Films with (100) faces: surface energy and mean nearest-neighbour distance

The surface energy and mean nearest-neighbour distance of 13 films with (100) faces were calculated with PET-OMat-S, using UPET, and are collected in the table.

| crystal | crystal structure | film | surface energy (J/m²) | mean nearest-neighbour distance (Å) |
|---|---|---|---|---|
| FeBiI(100) | Pmn2_1 | 5.6 Å | 0.433 | 2.50 |
| Cd2SeS(100) | P4/nmm | 10.0 Å | 0.457 | 2.59 |
| Ba2TiMnSb4(100) | I-4m2 | 4.4 Å | 0.532 | 2.93 |
| MgCuP(100) | Pnma | 12.9 Å | 0.803 | 2.44 |
| NiAg2Sn(100) | P4/nmm | 8.3 Å | 0.828 | 2.67 |
| AlCuAg(100) | C2/m | 6.6 Å | 1.099 | 2.75 |
| TiGa3(100) | I4/mmm | 9.5 Å | 1.350 | 2.70 |
| CoPtSiGe(100) | Pmn2_1 | 5.2 Å | 1.520 | 2.33 |
| SiGeSnN4(100) | P2_1/m | 14.2 Å | 1.638 | 1.82 |
| TaWSi4(100) | Cmmm | 9.2 Å | 1.980 | 2.60 |
| Nb4V2C3N3(100) | C2/m | 9.1 Å | 2.096 | 2.06 |
| TaAs(100) | I4_1md | 5.2 Å | 2.231 | 2.59 |
| W2Mo3(100) | C2/m | 10.5 Å | 3.192 | 2.66 |

At 3.192 J/m², the surface energy of W2Mo3(100) is the highest in the table. That of FeBiI(100), 0.433 J/m², is the lowest. Across this table, the surface energy gives no clear guide to the mean nearest-neighbour distance.